**Table of defect formation energy and maximum gap near the Fermi level for point defects in crystals that contain gallium**

For 6 point defects in crystals that contain gallium, we calculated the defect formation energy and maximum gap near the Fermi level with r2SCAN+D3(BJ), using GPAW. The results are collected in the table below.

| crystal | crystal structure | defect | defect formation energy (eV) | max. gap near the Fermi level (eV) |
|---|---|---|---|---|
| Ga8Se5S3 | P3m1 | Cu interstitial, cell of 49 atoms | 2.22 | 1.49 |
| Ga4Se3S | P3m1 | Ga vacancy (site 1 of 8), cell of 47 atoms | 2.69 | 1.42 |
| GaGeTe | R-3m | Cu interstitial, cell of 25 atoms | 1.72 | 0.43 |
| Ga3InS4 | P3m1 | Ga vacancy (site 2 of 3), cell of 31 atoms | 3.78 | 1.02 |
| GaInSe2 | P3m1 | Ga-on-In antisite (site 3 of 3), cell of 36 atoms | -0.12 | 0.97 |
| Ga3InTe2S2 | P3m1 | S-on-Te antisite (site 1 of 2), cell of 32 atoms | -0.84 | 0.41 |

As a rule, though not a strict one, the maximum gap near the Fermi level increases along with the defect formation energy. One departure concerns the Ga vacancy in Ga3InS4 and the Cu interstitial in Ga8Se5S3. With 3.78 eV, the Ga vacancy in Ga3InS4 has a higher defect formation energy than the Cu interstitial in Ga8Se5S3 with 2.22 eV, but its maximum gap near the Fermi level is smaller: 1.02 eV compared with 1.49 eV. The maximum gap near the Fermi level ranges from 0.41 eV for the S-on-Te antisite in Ga3InTe2S2 to 1.49 eV for the Cu interstitial in Ga8Se5S3.